Results for point defects in crystals that contain antimony, maximum gap near the Fermi level, change in volume per atom and distance to the site's neighbours

For 8 point defects in crystals that contain antimony I computed the maximum gap near the Fermi level, change in volume per atom and distance to the site's neighbours with rev-vdW-DF2 in Quantum ESPRESSO, and the results are collected in the table below.

| crystal | crystal structure | defect | max. gap near the Fermi level (eV) | change in volume (%) | mean distance to neighbours (Å) |
|---|---|---|---|---|---|
| SbSeI | P2_1/c | Br-doped, cell of 36 atoms | 1.25 | −0.654 | 3.00 |
| Ge2BiSbTe5 | P3m1 | 5% As | 0.38 | −1.937 | 2.84 |
| GeSb2Te2Se2 | R3m | Cl-doped, cell of 28 atoms | 0.31 | 0.563 | 3.09 |
| ScGe2SbTe5 | P3m1 | 5% P | 0.31 | −1.885 | 2.75 |
| Ge2SbAsTe5 | P3m1 | 20% I | 0.30 | 5.074 | 3.33 |
| GeBi2Sb2Te7 | P3m1 | As-doped, cell of 36 atoms | 0.28 | −1.552 | 2.93 |
| GeBiSbS4 | R3m | Pb-doped, cell of 28 atoms | 0.27 | 0.554 | 2.92 |
| Ge2Sb2Te5 | P-3m1 | 5% As | 0.22 | −2.221 | 2.88 |

Looking at the change in volume per atom, the extremes are Ge2SbAsTe5 with 20% I at 5.074 % and Ge2Sb2Te5 with 5% As at −2.221 %. There is a general tendency for the distance to the site's neighbours to be larger where the change in volume per atom is larger, with some exceptions. The trend breaks for ScGe2SbTe5 with 5% P relative to Ge2Sb2Te5 with 5% As, where a larger change in volume per atom (−1.885 % rather than −2.221 %) comes with a distance to the site's neighbours that is smaller, namely 2.75 Å rather than 2.88 Å.